### Results for crystals that contain oxygen: band gaps

The following table lists 10 crystals that contain oxygen together with their band gaps, values that were obtained from PW91 calculations carried out in GPAW. Before these calculations were carried out, the crystal structures had been relaxed with a different method, PBEsol. The mean atomic mass listed in the table is not a result of the calculations but follows directly from the chemical formula.

```
crystal,structure,mean atomic mass (u),band gap (eV)
CaCuTeO,Pmmm,61.8,0.0
TaGaO4,I4_1/amd,52.4,3.8
SnO2,P4_2/mnm,50.2,1.0
WMoO6,P4/mmm,47.0,0.0
LaTaSi2O8,I-4m2,42.0,3.1
BaSrTi2O6,P4mm,41.7,1.9
WMoSi2O8,Immm,38.7,0.0
HfTiV2O8,C222,38.0,0.0
Li2TaVO6,R-3,34.2,1.4
KLi4NbO5,P-1,21.8,4.0
```

Averaging the band gap separately gives 2.8 eV for the 3 crystals that contain tantalum and 1.0 eV for the rest of the table. No clear relation between the mean atomic mass and the band gap emerges from these results.